Calculations with SevenNet-0 in SevenNet 0.13.0 give the minimum optical phonon frequency and elastic constant C12 of 8 crystals that contain oxygen, collected in the table below. The column for mean atomic mass is the exception here: it is read off the formula, not computed.

```
crystal     structure  min. optical phonon at Γ (cm⁻¹)  C12 (GPa)  mean atomic mass (u)
K2NbBiO6       P4/mmm                             −278      36.41                    48
MgHg7O8          P3m1                               11      68.31                    97
Sr2TaFeO6      P4/mmm                               67      87.71                    51
Ba3Zr2TaO9     P4/mmm                               59      88.51                    61
Cu2O            Pn-3m                              −33     105.81                    48
MgCu3O4          P3m1                               47     121.87                    35
ZrCoO3            R3c                              106     124.24                    40
IrO2           rutile                              125     217.23                    75
```

IrO2 tops the list for minimum optical phonon frequency with 125 cm⁻¹, while K2NbBiO6 comes last with −278 cm⁻¹. Where the minimum optical phonon frequency is higher, the elastic constant C12 is mostly higher too. Sr2TaFeO6 and Cu2O go against this tendency. Sr2TaFeO6 has the higher minimum optical phonon frequency (67 cm⁻¹ against −33 cm⁻¹), yet its elastic constant C12 is lower than that of Cu2O: 87.71 GPa compared with 105.81 GPa. Where a frequency in this table carries a minus sign, it stands for an imaginary frequency. That is the signal that this arrangement of atoms is not a stable one.